**Calculated Young's modulus, mean nearest-neighbour distance and Poisson's ratio for crystals of space group Cmm2**

The table lists the Young's modulus, mean nearest-neighbour distance and Poisson's ratio of 9 crystals of space group Cmm2. We calculate all values with EAM in LAMMPS 22 Jul 2025.

```json
[
  {"crystal": "TaAgW2", "Young's modulus (GPa)": 204, "mean nearest-neighbour distance (Å)": 2.746, "Poisson's ratio": 0.33},
  {"crystal": "TiTaW2", "Young's modulus (GPa)": 229, "mean nearest-neighbour distance (Å)": 2.748, "Poisson's ratio": 0.31},
  {"crystal": "FeCo7", "Young's modulus (GPa)": 163, "mean nearest-neighbour distance (Å)": 2.501, "Poisson's ratio": 0.35},
  {"crystal": "Ni3Pd5", "Young's modulus (GPa)": 130, "mean nearest-neighbour distance (Å)": 2.621, "Poisson's ratio": 0.37},
  {"crystal": "Ta5W3", "Young's modulus (GPa)": 244, "mean nearest-neighbour distance (Å)": 2.777, "Poisson's ratio": 0.32},
  {"crystal": "W3Mo5", "Young's modulus (GPa)": 353, "mean nearest-neighbour distance (Å)": 2.734, "Poisson's ratio": 0.29},
  {"crystal": "Ta2W3Mo", "Young's modulus (GPa)": 295, "mean nearest-neighbour distance (Å)": 2.746, "Poisson's ratio": 0.31},
  {"crystal": "TaW2Mo", "Young's modulus (GPa)": 314, "mean nearest-neighbour distance (Å)": 2.742, "Poisson's ratio": 0.30},
  {"crystal": "Co7Cu", "Young's modulus (GPa)": 176, "mean nearest-neighbour distance (Å)": 2.501, "Poisson's ratio": 0.34}
]
```

Of all the crystals here, Ni3Pd5 shows the highest Poisson's ratio, at 0.37, while W3Mo5 shows the lowest Poisson's ratio, at 0.29. As a rule, the table shows a lower Poisson's ratio for crystals whose Young's modulus is higher. Compared with TiTaW2, Ta5W3 goes against the trend. It has a higher Young's modulus, 244 GPa instead of 229 GPa, and still its Poisson's ratio of 0.32 is higher than the 0.31 of TiTaW2. Taking the 6 crystals that contain tungsten as one group, we obtain a mean Poisson's ratio of 0.31. The other crystals give 0.35.